**Table: formation energy, density and volume per atom of crystals of three elements**

I've put the formation energy, density and volume per atom of 16 crystals of three elements into the table below. The figures come from PBEsol calculations run in VASP. I worked out the mean atomic mass from each formula, so it isn't a product of the calculations.

```
crystal   structure  formation energy (eV/atom)  density (g/cm³)  volume per atom (Å³)  mean atomic mass (u)
CdSn3Te4      P-43m                      -0.011             4.84                 41.97                122.37
MgCdTe2          Cm                      -0.596             4.81                 33.83                 97.98
In5SbAs4        R3m                      -0.155             5.61                 29.49                 99.55
In5TlBi6      P-4m2                      -0.008             9.64                 29.16                169.36
YScTe2         R-3m                      -1.260             6.15                 26.28                 97.27
ZnCoSe2          Cm                      -0.266             5.66                 20.70                 70.56
CaMnZn       P4/nmm                       0.109             4.36                 20.38                 53.47
In3CoAu2       P3m1                       0.160            11.41                 19.34                132.89
Nb6BiSb        Pm-3                      -0.187            10.07                 18.30                111.02
BaBiO3          R-3                      -1.938             7.99                 16.39                 78.86
TaNbV4        F-43m                      -0.075             9.01                 14.66                 79.60
Ca6ZrO8       Fm-3m                      -3.178             3.56                 14.30                 30.65
NiPd2Pt2         Cm                      -0.016            15.70                 14.00                132.34
LiFeP        P4/nmm                      -0.714             4.01                 12.93                 31.25
TiV3O8         P2/m                      -2.623             4.62                  9.85                 27.39
Ga2BN3           R3                      -0.612             5.70                  9.34                 32.05
```

- The density ranges from 3.56 g/cm³ for Ca6ZrO8 up to 15.70 g/cm³ for NiPd2Pt2.
- If you compare two crystals, the one with the higher mean atomic mass usually has the higher density as well.
- CdSn3Te4 has a higher mean atomic mass than BaBiO3 (122.37 u against 78.86 u), but its density, 4.84 g/cm³, is lower than that of BaBiO3, 7.99 g/cm³.
- The heavier atoms in CdSn3Te4 are outweighed by the room they take up. The volume per atom is 41.97 Å³, against 16.39 Å³ for BaBiO3, which is why CdSn3Te4 ends up the less dense.